**Bulk modulus, heat capacity at 300 K and elastic constant C33: crystals of space group P4/mmm that contain iridium**

We calculated the bulk modulus, heat capacity at 300 K and elastic constant C33 of 13 crystals of space group P4/mmm that contain iridium with PET-OMAD-S, using UPET. The table collects the results. The column with the mean atomic mass needs no calculation. The formula fixes it.

| crystal | bulk modulus (GPa) | mean atomic mass (u) | isobaric heat capacity at 300 K (J/(K·mol of atoms)) | C33 (GPa) |
|---|---|---|---|---|
| Al2CuIr | 169.20 | 77.4 | 23.19 | 193.7 |
| Hg2Ir | 127.23 | 197.8 | 24.66 | 228.8 |
| CuIr | 234.41 | 127.9 | 24.56 | 271.1 |
| TaCu2Ir | 229.19 | 125.1 | 25.40 | 290.9 |
| AlCuIr2 | 231.70 | 118.7 | 23.41 | 312.6 |
| Al2RhIr | 209.62 | 87.3 | 22.65 | 320.4 |
| AgIr3 | 256.80 | 171.1 | 24.17 | 340.7 |
| NbAlIr2 | 240.17 | 126.1 | 23.45 | 346.9 |
| NbIr | 252.90 | 142.6 | 24.41 | 401.4 |
| TaCo2Ir | 281.66 | 122.8 | 23.54 | 416.0 |
| NbRhIr2 | 276.34 | 145.1 | 23.99 | 446.3 |
| TaRh2Ir | 280.87 | 144.7 | 24.05 | 459.5 |
| IrRu | 344.91 | 146.6 | 23.94 | 625.4 |

The bulk modulus ranges from 127.23 GPa for Hg2Ir up to 344.91 GPa for IrRu. Crystals with a higher elastic constant C33 mostly have a higher bulk modulus too. Al2RhIr and CuIr go against this. Al2RhIr has the higher elastic constant C33, 320.4 GPa to 271.1 GPa, while its bulk modulus of 209.62 GPa is lower than the 234.41 GPa of CuIr.